Band gap, transverse speed of sound, longitudinal speed of sound and effective electron mass for crystals that contain lithium

We calculated the band gap, transverse speed of sound, longitudinal speed of sound and effective electron mass of 10 crystals that contain lithium with PBEsol, using CP2K. The values are collected below.

| crystal | structure | band gap (eV) | transverse speed of sound (km/s) | longitudinal speed of sound (km/s) | electron mass (mₑ) |
|---|---|---|---|---|---|
| Li3Cl2F | I4/mmm | 6.0 | 3.31 | 5.5 | 0.534 |
| CsLiI2 | P-3m1 | 3.2 | 1.24 | 2.4 | 0.324 |
| LiTa2AgO6 | R3 | 2.1 | 2.92 | 5.3 | 0.767 |
| LiAlCd2Se4 | I-42m | 1.5 | 1.87 | 3.8 | 0.147 |
| LiZnPSe4 | I-4 | 1.4 | 1.76 | 3.2 | 0.993 |
| KLi2Sb | Heusler | 1.3 | 2.23 | 3.8 | 0.424 |
| LiZnP | half-Heusler | 1.2 | 3.83 | 6.2 | 0.311 |
| CaLiH3 | cubic perovskite | 1.1 | 5.62 | 8.4 | 0.464 |
| LiInS2 | I4_1/amd | 0.9 | 3.00 | 5.0 | 0.482 |
| LiZnPTe4 | I-4 | 0.3 | 1.50 | 2.8 | 0.683 |

Crystals with a higher transverse speed of sound mostly have a higher longitudinal speed of sound as well. The tendency does not hold for LiInS2 and LiTa2AgO6. With a transverse speed of sound of 3.00 km/s against 2.92 km/s, LiInS2 still has a longitudinal speed of sound of 5.0 km/s, which is lower than the 5.3 km/s of LiTa2AgO6. CaLiH3 has the highest longitudinal speed of sound, at 8.4 km/s. CsLiI2 has the lowest, at 2.4 km/s.

Band gaps from PBEsol typically underestimate the measured ones.